**Table of mean nearest-neighbour distance and minimum optical phonon frequency, crystals of space group P4/mmm that contain oxygen**

We calculated mean nearest-neighbour distance and minimum optical phonon frequency for 9 crystals of space group P4/mmm that contain oxygen. The runs used PBE in CP2K. Results are in the table.

| crystal | mean nearest-neighbour distance (Å) | min. optical phonon at Γ (cm⁻¹) |
|---|---|---|
| LaTiSeO2 | 2.30 | -156.51 |
| K2ZrWO6 | 2.14 | -261.95 |
| BaCaHf2O6 | 2.22 | -114.42 |
| K3Ta2NbO9 | 2.17 | -204.39 |
| Ba2HfPbO6 | 2.28 | 18.69 |
| Ba2SrPbO | 2.93 | 39.72 |
| Sr2TiPbO6 | 2.17 | -284.37 |
| ZnSnO2 | 2.38 | -195.96 |
| HfSnPb2O6 | 2.24 | -115.60 |

Sorting by minimum optical phonon frequency roughly sorts by mean nearest-neighbour distance too. A higher minimum optical phonon frequency mostly means a larger mean nearest-neighbour distance. The trend fails for BaCaHf2O6 and ZnSnO2. Of the two, BaCaHf2O6 has the higher minimum optical phonon frequency, at -114.42 cm⁻¹ against -195.96 cm⁻¹. Yet its mean nearest-neighbour distance of 2.22 Å is smaller than the 2.38 Å of ZnSnO2. Ba2SrPbO has the largest mean nearest-neighbour distance in the table, at 2.93 Å. K2ZrWO6 has the smallest, at 2.14 Å. Where the table shows a negative frequency, the mode is imaginary. The structure is then not stable as it stands.